## Table of band gaps for crystals of space group P6_3mc that contain carbon

Calculations with PBE in SIESTA 5.4.2 gave the band gaps of 13 crystals of space group P6_3mc that contain carbon, which are collected in this table. The calculations used structures previously relaxed with PBEsol. The mean atomic mass was taken from the formula and was not calculated.

```
crystal  mean atomic mass (u)  band gap (eV)
SiSnC2                   42.7          1.105
HfSiC2                   57.6          1.019
TiSiC2                   25.0          0.996
TaInC2                   79.9          0.761
Al5C3N                   20.5          0.754
VInC2                    47.4          0.608
ZrC                      51.6          0.569
WC                       97.9          0.000
Al5AsC3                  27.3          0.000
CrAlMoC                  46.7          0.000
TaSnC2                   80.9          0.000
TaCrAlC                  68.0          0.000
NbSiC2                   36.3          0.000
```

The band gaps did not follow the mean atomic masses in any clear way. TaInC2 and TaSnC2 had nearly the same mean atomic mass, 79.9 u and 80.9 u, but clearly different band gaps, 0.761 eV and 0.000 eV.